Computed net spin moments per atom for crystals that contain vanadium

This table holds calculated net spin moments per atom for 13 crystals that contain vanadium, obtained with PBE in CP2K 2026.2. Structural relaxation had been done separately, with PBE+D3(BJ). The mean atomic mass was derived from the formula rather than computed.

| crystal | structure | net moment per atom (μB) | mean atomic mass (u) |
|---|---|---|---|
| Hf2VTe3Se3 | P3m1 | 0.13 | 114.2 |
| Hf3V2Te2Se8 | P3m1 | 0.15 | 101.6 |
| VW2MoSe8 | P-6m2 | 0.07 | 95.5 |
| Zr2VTe3Se3 | P3m1 | 0.13 | 94.8 |
| Ti2VTe3Se3 | P3m1 | 0.12 | 85.2 |
| NbVAs2Br2 | Cm | 0.20 | 75.6 |
| Zr3VSe6S2 | Pm | 0.09 | 71.9 |
| VSn2Se3S3 | P3m1 | 0.12 | 69.1 |
| V3WSe4S4 | P-6m2 | 0.20 | 65.1 |
| HfVS4 | C2/m | 0.17 | 59.6 |
| VWMo2S8 | P3m1 | 0.07 | 56.9 |
| Ti3VSe3S5 | P3m1 | 0.07 | 49.3 |
| VS2 | Imma | 0.33 | 38.4 |

No clear relation between mean atomic mass and net spin moment per atom showed up in this table.